The values below are calculated, not measured. They give the electron affinity and ionisation energy of 10 films with (001) faces that contain phosphorus, from PBE runs in VASP.

| crystal | crystal structure | film | electron affinity (eV) | ionisation energy (eV) |
|---|---|---|---|---|
| AgP2(001) | P2_1/c | 10.9 Å | 4.98 | 5.1 |
| Na2InCuP2(001) | P-4m2 | 21.3 Å | 2.16 | 2.2 |
| Cd2P3Cl(001) | C2/c | 11.3 Å | 4.94 | 5.1 |
| CuP2(001) | P2_1/c | 13.9 Å | 5.12 | 5.3 |
| Li2InCuP2(001) | – | 7 Å, Li at the surface | 2.76 | 3.4 |
| Sc5PN4(001) | I4/m | 4.8 Å | 3.69 | 4.2 |
| RuP4(001) | P-1 | 11.7 Å | 4.71 | 5.0 |
| ZnP2O6(001) | C2/c | 7.1 Å | 4.91 | 6.8 |
| ZnP2(001) | P2_1/c | 7.4 Å | 4.78 | 4.9 |
| Na3PSe4(001) | P-42_1c | 11.2 Å | 3.93 | 5.5 |

The electron affinity and the ionisation energy tend to rise together. A larger electron affinity usually comes with a higher ionisation energy. Compare AgP2(001) and Na3PSe4(001): electron affinity 4.98 eV and 3.93 eV, ionisation energy 5.1 eV and 5.5 eV. Here the crystal with the larger electron affinity has the lower ionisation energy, against the trend. Compare CuP2(001) with ZnP2O6(001) as well. Their electron affinities are 5.12 eV and 4.91 eV, so the electron affinity of CuP2(001) is larger. Their ionisation energies are 5.3 eV and 6.8 eV. The ionisation energy of CuP2(001) is thus lower, which again goes against the trend. Group the crystals that contain copper. There are 3 of them, with a mean electron affinity of 3.35 eV. The others average 4.56 eV. The electron affinity is largest for CuP2(001) (5.12 eV) and smallest for Na2InCuP2(001) (2.16 eV).